Table of distance to the site's neighbours and gap between filled and empty levels for point defects in crystals that contain oxygen

The distance to the site's neighbours and gap between filled and empty levels reported here for 8 point defects in crystals that contain oxygen are calculated values. I obtained them with PBEsol, as implemented in the unnamed code, and list them in the table.

```
crystal	crystal structure	defect	mean distance to neighbours (Å)	gap between filled and empty levels (eV)
BaWO4	I4_1/a	Ca-doped, cell of 24 atoms	2.574	4.48
SrCaO4	C2	La-doped, cell of 54 atoms	2.460	1.01
Y2O3	Ia-3	Pd-doped, cell of 40 atoms	2.182	0.64
Na2BiSbO4	C2	N-doped, cell of 32 atoms	2.260	0.20
BiFeO3	R3c	Be-doped, cell of 40 atoms	2.145	0.00
Ba2NbGaO6	P4/mmm	F-doped, cell of 40 atoms	2.205	0.00
TiO2	P4_2/mnm	Lu-doped, cell of 24 atoms	2.152	0.00
WO3	P4/ncc	12.5% Er	2.076	0.00
```

Crystals with a larger distance to the site's neighbours tend to have a larger gap between filled and empty levels as well, although the trend is not strict. This does not hold for N-doped Na2BiSbO4 and Pd-doped Y2O3. Although N-doped Na2BiSbO4 has the larger distance to the site's neighbours (2.260 Å against 2.182 Å), its gap between filled and empty levels (0.20 eV) is smaller than that of Pd-doped Y2O3 (0.64 eV).